# Calculated outward shift of the neighbours and maximum gap near the Fermi level of point defects in crystals that contain selenium

This table holds calculated values of the outward shift of the neighbours and maximum gap near the Fermi level for 9 point defects in crystals that contain selenium, obtained with r2SCAN in VASP 6.6.1.

| crystal | crystal structure | defect | mean outward shift of neighbours (Å) | max. gap near the Fermi level (eV) |
|---|---|---|---|---|
| Zn2SeS | R3m | Se vacancy (site 1 of 2), cell of 31 atoms | -0.15 | 1.9 |
| Mg2Pb2Se3S | Cm | S vacancy (next to 2 Mg and 4 Pb), cell of 31 atoms | -0.08 | 0.8 |
| Mg4TeSe3 | P-43m | Mg vacancy, cell of 31 atoms | -0.08 | 2.2 |
| NaAgSe | P4/nmm | Ag-on-Na antisite, cell of 24 atoms | -0.04 | 0.4 |
| Sn4Se5S3 | Cm | Se-on-Sn antisite (next to 3 S and 3 Se), cell of 24 atoms | -0.02 | 0.7 |
| NaCuSe | P4/nmm | Cu vacancy, cell of 23 atoms | -0.01 | 0.9 |
| MnSbSe2I | C2/m | Mn vacancy (next to 4 I and 2 Se), cell of 29 atoms | 0.04 | 0.6 |
| Mg3Cd3Te5Se | P3m1 | Cd-on-Mg antisite (site 1 of 3), cell of 36 atoms | 0.04 | 1.2 |
| Cs2Se | Pnma | Cs vacancy (4-fold site), cell of 23 atoms | 0.15 | 2.4 |

The table shows no clear relation between the maximum gap near the Fermi level and the outward shift of the neighbours. The outward shift of the neighbours ranges from -0.15 Å for the Se vacancy in Zn2SeS to 0.15 Å for the Cs vacancy in Cs2Se. For the crystals that contain sulfur, 3 in number, the mean outward shift of the neighbours is -0.08 Å, while the remaining crystals average 0.02 Å.